The table covers 12 crystals that contain hafnium. Its columns give the shear modulus, elastic constant C11 and minimum optical phonon frequency, as calculated with PET-OMAD-S in UPET.

\begin{tabular}{lrrrr}
\hline
crystal & structure & shear modulus (GPa) & C11 (GPa) & min. optical phonon at Γ (cm⁻¹) \\
\hline
Hf2Si & I4/mcm & 77.4 & 218.41 & 98 \\
Hf2Cu & I4/mmm & 45.9 & 165.89 & 121 \\
HfPtGe & half-Heusler & 58.5 & 212.75 & 169 \\
HfTaMo2 & P4/mmm & 38.2 & 246.21 & 87 \\
Zr2HfCN2 & P3m1 & 147.7 & 422.49 & 124 \\
HfAl2Ru & F-43m & 29.7 & 158.09 & 134 \\
Ba2HfO4 & I4/mmm & 59.8 & 232.50 & 90 \\
HfNi2Si2 & I4/mmm & 68.8 & 242.47 & 142 \\
HfTa2C3 & I4/mmm & 163.1 & 487.30 & 127 \\
HfWMoC3 & P3m1 & 144.2 & 456.85 & 90 \\
HfTaWC3 & I4mm & 139.5 & 499.06 & 86 \\
HfW3C4 & P-43m & 33.7 & 301.34 & 84 \\
\hline
\end{tabular}

The shear modulus of HfTa2C3 is 163.1 GPa. This is the highest value in the table. The shear modulus of HfAl2Ru is the lowest, at 29.7 GPa. The shear modulus and the elastic constant C11 tend to rise together. A higher shear modulus usually goes with a higher elastic constant C11. Hf2Si goes against this tendency when set beside HfW3C4. Its shear modulus is higher (77.4 GPa against 33.7 GPa). Its elastic constant C11 is lower (218.41 GPa against 301.34 GPa). The 5 crystals that contain carbon have a mean shear modulus of 125.6 GPa. The others have a mean of 54.0 GPa.